# Distance to the site's neighbours, substitution energy and maximum gap near the Fermi level for point defects in crystals that contain sulfur

The table below gives the distance to the site's neighbours, substitution energy and maximum gap near the Fermi level of 7 point defects in crystals that contain sulfur, which I calculated with PBEsol in the unnamed code.

| crystal | crystal structure | defect | mean distance to neighbours (Å) | substitution energy (eV) | max. gap near the Fermi level (eV) |
|---|---|---|---|---|---|
| CuBS2 | I-42d | Se-doped, cell of 32 atoms | 2.0586 | 0.694 | 1.575 |
| Mg2Zn4Te3S3 | Cm | Au-doped, cell of 36 atoms | 2.6769 | 1.491 | 0.579 |
| Na2SO4 | Fddd | N-doped, cell of 28 atoms | 1.5541 | 4.998 | 3.667 |
| ZnS | zinc blende | Mn-doped, cell of 32 atoms | 2.3549 | 0.786 | 1.706 |
| AgCSN | Pnnm | Bi-doped, cell of 32 atoms | 2.2179 | 1.952 | 1.270 |
| In2S3 | R-3c | Y-doped, cell of 30 atoms | 2.6999 | -3.540 | 0.681 |
| Sb4Te3S3 | – | Br-doped, sheet, cell of 20 atoms | 3.0999 | -0.203 | 0.672 |

Br-doped Sb4Te3S3 has the largest distance to the site's neighbours in the table, at 3.0999 Å, and N-doped Na2SO4 the smallest, at 1.5541 Å. Where the maximum gap near the Fermi level is larger, the distance to the site's neighbours tends to be smaller. Mn-doped ZnS and Se-doped CuBS2 go against this: Mn-doped ZnS has the larger maximum gap near the Fermi level of the two (1.706 eV against 1.575 eV), yet its distance to the site's neighbours is larger (2.3549 Å against 2.0586 Å).